# The mean nearest-neighbour distance, density and formation energy of crystals that contain sulfur

Calculations with PET-OMat-S in UPET 0.3.1 supplied the mean nearest-neighbour distance, density and formation energy of the 6 crystals that contain sulfur shown in the table. Unlike the other columns, the mean atomic mass derives from the formula rather than from the calculations.

```
crystal           mean atomic mass (u)  mean nearest-neighbour distance (Å)  density (g/cm³)  formation energy (eV/atom)
AlAgS2 (P-4m2)                    49.7                                2.359            3.830                     −0.7396
CaGe4S5 (I4/mmm)                  49.1                                2.622            3.872                     −0.5829
Zn4SeS3 (Cmmm)                    54.6                                2.570            5.214                     −0.4632
Ge8Te7S (Pmmm)                    94.1                                2.915            5.966                     −0.0741
SnPb2TeS2 (Immm)                 120.8                                3.002            6.921                     −0.4279
Ta4Se3SN4 (I4mm)                  87.4                                2.353           10.476                     −0.7746
```

Crystals with a higher formation energy generally have a larger mean nearest-neighbour distance as well. Take Zn4SeS3 and CaGe4S5. The formation energy of Zn4SeS3 is higher, −0.4632 eV/atom against −0.5829 eV/atom, but its mean nearest-neighbour distance, 2.570 Å, is smaller than that of CaGe4S5, 2.622 Å. Among the crystals listed, SnPb2TeS2 has the largest mean nearest-neighbour distance, at 3.002 Å, and Ta4Se3SN4 the smallest mean nearest-neighbour distance, at 2.353 Å.